We calculated the minimum direct gaps of 10 crystals of space group P-4m2 that contain oxygen with r2SCAN. The calculations used VASP 6.6.1. The table gives the results. Structural relaxation was done separately, with PBE. The mean atomic mass is not a calculated result. It follows from the formula.

```
crystal,mean atomic mass (u),minimum direct gap (eV)
Hf3SnO8,65.18,2.979
NbBiO4,60.98,1.191
ZrHf2TiO8,52.01,2.666
LaNbO4,49.30,2.405
GeSn3O8,46.40,1.851
GeSnO4,42.56,1.194
ZrGeO4,37.98,1.455
ZrTiO4,33.85,2.813
TiGeO4,30.75,2.452
NbAlO4,30.65,2.559
```

The minimum direct gap ranges from 1.191 eV for NbBiO4 to 2.979 eV for Hf3SnO8. Here, knowing the minimum direct gap says little about the mean atomic mass.